Here are 9 crystals of three elements with their effective hole mass, formation energy and density, calculated with vdW-DF-cx using SIESTA. Unlike the other columns, the mean atomic mass is simply worked out from the formula.

\begin{tabular}{lrrrr}
\hline
crystal & hole mass (mₑ) & formation energy (eV/atom) & mean atomic mass (u) & density (g/cm³) \\
\hline
GaCuS2 (R-3m) & 0.6 & -0.4316 & 49 & 4.18 \\
Al2SbAs (P-4m2) & 0.2 & -0.2957 & 63 & 3.93 \\
Mg3Zn2O5 (R-3m) & 1.1 & -2.3831 & 28 & 4.85 \\
Zn4Te3Se (P-43m) & 0.2 & -0.3677 & 90 & 5.42 \\
Ca2Zn5O7 (R3m) & 1.0 & -2.0317 & 37 & 4.61 \\
GeC2O6 (C2) & 2.0 & -1.1648 & 21 & 3.96 \\
ZrPCl (P-4m2) & 1.0 & -1.0271 & 53 & 4.11 \\
Mg2Zn5O7 (R3m) & 0.8 & -2.0229 & 35 & 4.80 \\
Sc5In2N7 (C2/m) & 0.8 & -1.7330 & 39 & 5.58 \\
\hline
\end{tabular}

A mean effective hole mass of 1.2 mₑ holds for the 4 crystals that contain oxygen, compared with 0.6 mₑ for the others. Crystals with a larger effective hole mass mostly have a lower mean atomic mass, though not in every case. Compare ZrPCl with Mg2Zn5O7. The effective hole mass of ZrPCl is larger (1.0 mₑ against 0.8 mₑ), and still its mean atomic mass of 53 u is higher than that of Mg2Zn5O7, which is 35 u.